The table lists 11 crystals of space group Pmm2 with their volume per atom, formation energy and density. I calculated all values with PBE in VASP.

```
crystal     volume per atom (Å³)  formation energy (eV/atom)  density (g/cm³)
ZrAl2Pb                    21.37                       -0.03              6.8
ZrNbPb2O6                  14.37                       -2.23              8.0
YInSeO                     28.60                       -1.61              4.3
In2Cu3Ag3                  16.83                        0.04              9.2
GaSb7As4P4                 24.66                        0.05              5.7
AlIn5N6                    15.06                       -0.11              6.3
Zn6B2C3O3                  11.92                       -0.07              5.0
GaInSbN                    21.79                        0.12              6.1
Al3Ga3Sb5N                 26.45                        0.03              4.8
RuMoSiGe                   14.06                       -0.19              8.8
AlGaBiAs                   28.23                       -0.13              5.6
```

I find the highest formation energy for GaInSbN (0.12 eV/atom) and the lowest for ZrNbPb2O6 (-2.23 eV/atom). In this table, the formation energy and the volume per atom show no clear relation.